# Computed minimum direct gap and formation energy across crystals of space group C2/m

For 8 crystals of space group C2/m, the minimum direct gap and formation energy were calculated with PBE+D3(BJ) using VASP. The results are given below.

```
crystal      minimum direct gap (eV)  formation energy (eV/atom)
InAuBr4                         0.55                       −0.65
MoTeSe                          0.94                       −0.46
BiSeS                           0.94                       −0.37
AuBiCl4                         1.09                       −0.65
CuPH2O2                         1.21                       −0.72
AgPH2O2                         2.64                       −0.74
Cd3Bi2S2Cl8                     2.81                       −0.97
ZnCdCl4                         3.84                       −1.17
```

Crystals with a larger minimum direct gap tend to have a lower formation energy. MoTeSe and InAuBr4 run against this tendency: MoTeSe has the larger minimum direct gap (0.94 eV against 0.55 eV), yet its formation energy is higher (−0.46 eV/atom against −0.65 eV/atom).

The formation energy ranges from −1.17 eV/atom for ZnCdCl4 to −0.37 eV/atom for BiSeS. For the 3 crystals that contain chlorine, the mean formation energy is −0.93 eV/atom. For the remaining crystals it is −0.59 eV/atom.